**Table of mean nearest-neighbour distance and surface energy for films that contain tellurium**

Here are 9 films that contain tellurium. For each I give the mean nearest-neighbour distance and surface energy as I calculated them at the SevenNet-l3i5 level with SevenNet 0.13.0.

| crystal | crystal structure | film | mean nearest-neighbour distance (Å) | surface energy (J/m²) |
|---|---|---|---|---|
| Bi2TeO2(101) | I4/mmm | 3.8 Å | 2.3685 | 0.310 |
| Mg2Zn3TeSe4(11-20) | R3m | 6.2 Å | 2.4920 | 0.345 |
| Pd2TeSe(11-20) | P-6m2 | 4.1 Å | 2.5532 | 0.123 |
| Zn2Cd2Te3Se(11-20) | R3m | 8.9 Å | 2.6391 | 0.196 |
| Cr3Te2Se(11-20) | P-6m2 | 3.8 Å | 2.6718 | 0.261 |
| MgAg2GeTe4(100) | I-42m | 6.3 Å | 2.6790 | 0.150 |
| CrTe(001) | rock salt | 11.4 Å | 2.7266 | 0.288 |
| HgTe(10-10) | P3_121 | 14.9 Å | 2.7476 | 0.090 |
| Rb2TeCl6(111) | Fm-3m | 18.3 Å | 2.7971 | 0.029 |

I see a general trend: a larger mean nearest-neighbour distance usually comes with a lower surface energy. One case that goes against this is CrTe(001) and Pd2TeSe(11-20): CrTe(001) has the larger mean nearest-neighbour distance of the two (2.7266 Å against 2.5532 Å), yet its surface energy of 0.288 J/m² is higher than the 0.123 J/m² of Pd2TeSe(11-20). I get the highest surface energy for Mg2Zn3TeSe4(11-20) (0.345 J/m²) and the lowest surface energy for Rb2TeCl6(111) (0.029 J/m²).